## Bulk modulus, mean nearest-neighbour distance and shear modulus across crystals of three elements

What the table holds is the bulk modulus, mean nearest-neighbour distance and shear modulus of 8 crystals of three elements, and every value comes from a rev-vdW-DF2 calculation run in VASP.

```
crystal,bulk modulus (GPa),mean nearest-neighbour distance (Å),shear modulus (GPa)
Sb2Te2Se3 (C2/m),16,2.775,10.3
Mg3ZnI8 (P-3m1),18,2.897,10.2
Sn2AsBr (Pmn2_1),22,2.787,14.7
InGeTe3 (P-31m),25,2.658,13.9
Al2TeSe (R3m),27,2.566,16.1
Cu2SeS (P4mm),37,2.340,13.2
HgPbS2 (R3m),39,2.645,8.9
Pb4TeSe3 (Pm-3m),47,3.134,26.7
```

If we look down the mean nearest-neighbour distance column, Pb4TeSe3 has the largest mean nearest-neighbour distance, 3.134 Å, while Cu2SeS has the smallest mean nearest-neighbour distance, 2.340 Å. Knowing the bulk modulus of one of these crystals wouldn't let us guess its mean nearest-neighbour distance with any confidence.